# Point defects in crystals that contain sulfur: distance to the site's neighbours, density of states near the Fermi level and change in volume per atom

This table covers 10 point defects in crystals that contain sulfur. It shows the distance to the site's neighbours, density of states near the Fermi level and change in volume per atom of each. The values were computed with LDA, using SIESTA.

| crystal | crystal structure | defect | mean distance to neighbours (Å) | DOS within 0.4 eV of the Fermi level (states/eV per atom) | change in volume (%) |
|---|---|---|---|---|---|
| PtTeS | P3m1 | 25% Sb | 2.6587 | 0.31 | 6.1 |
| ReMo3Se4S4 | Pm | 12.5% Br | 2.7975 | 0.20 | 3.4 |
| ZrSnSe2S2 | P2/m | 12.5% Cl, +3% biaxial strain in the (100) plane | 2.7950 | 0.23 | 1.7 |
| Cu3SbS4 | I-42m | 8.33% Zn | 2.3274 | 0.32 | 1.4 |
| NbW3SeS7 | P3m1 | 4.76% Sb | 2.7903 | 0.33 | 1.2 |
| TaMoS4 | P-6m2 | 6.25% As, −1.2% biaxial strain in the (0001) plane | 2.6203 | 0.37 | 0.9 |
| Co3S4 | Fd-3m | 8.33% Ni | 2.1192 | 0.55 | 0.2 |
| HfNbS4 | P-3m1 | Ta-doped, cell of 24 atoms | 2.4560 | 0.34 | -0.1 |
| VW2MoS8 | Pmm2 | Fe-doped, cell of 24 atoms | 2.2995 | 0.39 | -1.8 |
| Ni3Sn2S2 | R-3m | 25% As | 2.6892 | 0.48 | -2.0 |

Crystals with a higher density of states near the Fermi level mostly have a smaller change in volume per atom. This is a tendency, not a strict rule. An exception: Co3S4 with 8.33% Ni has a density of states near the Fermi level of 0.55 states/eV per atom, above the 0.39 states/eV per atom of Fe-doped VW2MoS8. Its change in volume per atom, 0.2 %, is larger than the -1.8 % of Fe-doped VW2MoS8. Split the table by whether the crystals contain selenium. The 3 that do have a mean density of states near the Fermi level of 0.25 states/eV per atom. The rest have 0.39 states/eV per atom.